For 6 crystals that contain ruthenium, the bulk modulus, longitudinal speed of sound, volume per atom and Young's modulus were calculated with r2SCAN+rVV10 in VASP and are given below.

| crystal | bulk modulus (GPa) | longitudinal speed of sound (km/s) | volume per atom (Å³) | Young's modulus (GPa) |
|---|---|---|---|---|
| RuP2 (Pnnm) | 205.5 | 8.131 | 14.479 | 371.3 |
| AlRu2Mo (Heusler) | 268.3 | 6.451 | 13.998 | 266.1 |
| RuAs2 (Pnnm) | 168.5 | 6.311 | 16.754 | 293.4 |
| TaRu3 (Cu3Au type) | 306.9 | 5.967 | 14.486 | 365.2 |
| RuSb2 (Pnnm) | 131.1 | 5.300 | 21.325 | 220.0 |
| HfRu (CsCl type) | 216.3 | 5.124 | 16.662 | 286.6 |

TaRu3 has the highest bulk modulus in the table (306.9 GPa), and RuSb2 has the lowest bulk modulus (131.1 GPa). A larger volume per atom mostly goes with a lower bulk modulus. TaRu3 has a larger volume per atom than RuP2, 14.486 Å³ against 14.479 Å³, but a higher bulk modulus, 306.9 GPa against 205.5 GPa. This runs against the trend.